### Calculated electron affinity, ionisation energy and minimum direct gap for films with (11-20) faces that contain arsenic

The electron affinity, ionisation energy and minimum direct gap of 7 films with (11-20) faces that contain arsenic are given in the table. All of them were obtained from calculations with PBEsol+D3(BJ) in SIESTA 5.4.2. Before these calculations, the structures were relaxed with PBEsol, which is a different method from the one used for the values here.

```
crystal,crystal structure,film,electron affinity (eV),ionisation energy (eV),minimum direct gap (eV)
Ga2AsP(11-20),R3m,3.9 Å,3.593,5.3,1.975
In5Sb3AsP(11-20),R3m,4.5 Å,3.530,4.9,1.614
In5As2P3(11-20),R3m,8.4 Å,3.836,5.1,1.234
AlIn4As5(11-20),R3m,8.5 Å,3.863,5.0,1.144
K4ZnAs2(11-20),R-3m,5.7 Å,0.640,1.6,0.947
Al2GaIn2As5(11-20),R3m,6.2 Å,4.717,5.1,0.513
KSr2AsI2(11-20),P-6m2,6.7 Å,1.760,2.1,0.395
```

As a rough guide, the crystals whose ionisation energy is higher are mostly also the ones whose electron affinity is larger. Compare Ga2AsP(11-20) with AlIn4As5(11-20): the ionisation energy is 5.3 eV for Ga2AsP(11-20) and 5.0 eV for AlIn4As5(11-20), so Ga2AsP(11-20) has the higher ionisation energy. Even so, its electron affinity of 3.593 eV is smaller than the 3.863 eV of AlIn4As5(11-20). Among the 4 crystals that contain indium, the ionisation energy averages 5.0 eV, while the other crystals average 3.0 eV. The ionisation energy is highest for Ga2AsP(11-20) (5.3 eV) and lowest for K4ZnAs2(11-20) (1.6 eV).